**Density, density of states near the Fermi level and volume per atom of crystals that contain bromine**

For 11 crystals that contain bromine, the density, density of states near the Fermi level and volume per atom were calculated with LDA, using GPAW 26.7.0. The results are given in the following table.

| crystal | structure | density (g/cm³) | DOS within 0.2 eV of the Fermi level (states/eV per atom) | volume per atom (Å³) |
|---|---|---|---|---|
| Mg2PbPBr3 | P4/mmm | 4.9 | 0.13 | 25.3 |
| Mg2PbSbBr3 | P4/mmm | 5.2 | 0.14 | 28.1 |
| Mg2PbAsBr3 | P4/mmm | 5.2 | 0.14 | 26.1 |
| Zn2PBr | P-6m2 | 4.8 | 0.15 | 20.7 |
| Mg2SnPBr3 | P4/mmm | 4.3 | 0.15 | 24.2 |
| LiAlPBr | R3m | 2.6 | 0.32 | 22.8 |
| Cu2AsBr | R3m | 6.1 | 0.35 | 19.2 |
| TaAsBr | P-6m2 | 9.3 | 0.52 | 20.0 |
| Cu2BrN | C2 | 6.0 | 0.54 | 15.3 |
| NbSbBr | P3m1 | 7.2 | 0.66 | 22.7 |
| NbPBr | P3m1 | 5.8 | 0.84 | 19.4 |

The density of states near the Fermi level ranges from 0.13 states/eV per atom for Mg2PbPBr3 to 0.84 states/eV per atom for NbPBr. A higher density of states near the Fermi level mostly goes together with a smaller volume per atom in this table. Against the tendency, NbSbBr shows a higher density of states near the Fermi level than Cu2AsBr (0.66 states/eV per atom against 0.35 states/eV per atom) together with a larger volume per atom (22.7 Å³ against 19.2 Å³). It is known that LDA slightly underestimates volumes, so the densities obtained are slightly overestimated.